# Debye temperature, bulk modulus, minimum direct gap and volume per atom of crystals that contain indium

Calculation setup: PBEsol, code VASP. The table gives Debye temperature, bulk modulus, minimum direct gap and volume per atom for 12 crystals that contain indium. Keep in mind that a calculation like this says nothing about whether each crystal can actually be made, and some are purely hypothetical.

```
crystal           elastic Debye temperature (K)  bulk modulus (GPa)  minimum direct gap (eV)  volume per atom (Å³)
InTlI2 (P4/mmm)                             120                23.2                     1.27                 34.91
AlGaInSb3 (Cm)                              239                49.2                     0.27                 30.72
In3AsP2 (Imm2)                              273                62.8                     0.21                 26.29
GaInTeS (Pmn2_1)                            220                30.7                     0.98                 25.06
InTlS2 (I4/mcm)                             176                32.9                     0.65                 24.76
GaInS3 (R32)                                300                86.6                     0.60                 19.92
Y2AlInN4 (R3m)                              555               183.1                     1.27                 12.38
LuTa2InO8 (P2)                              390               161.8                     3.68                 12.26
Sc3InN4 (Cmmm)                              727               204.4                     0.68                 11.55
Sc5InN6 (P-3m1)                             773               207.9                     1.18                 11.42
MgAlInO4 (R3m)                              554               167.2                     2.78                 11.20
ScAl2InN4 (R-3m)                            788               223.7                     2.31                 10.09
```

Bulk modulus ranges from 23.2 GPa for InTlI2 to 223.7 GPa for ScAl2InN4. As a rule, bulk modulus and Debye temperature go up together here: a higher bulk modulus mostly comes with a higher Debye temperature. InTlS2 and GaInTeS do not fit the tendency. The bulk modulus of InTlS2 is higher (32.9 GPa against 30.7 GPa), while its Debye temperature is lower (176 K against 220 K). Splitting the table, the 4 crystals that contain nitrogen average 204.8 GPa in bulk modulus, against 76.8 GPa for all others.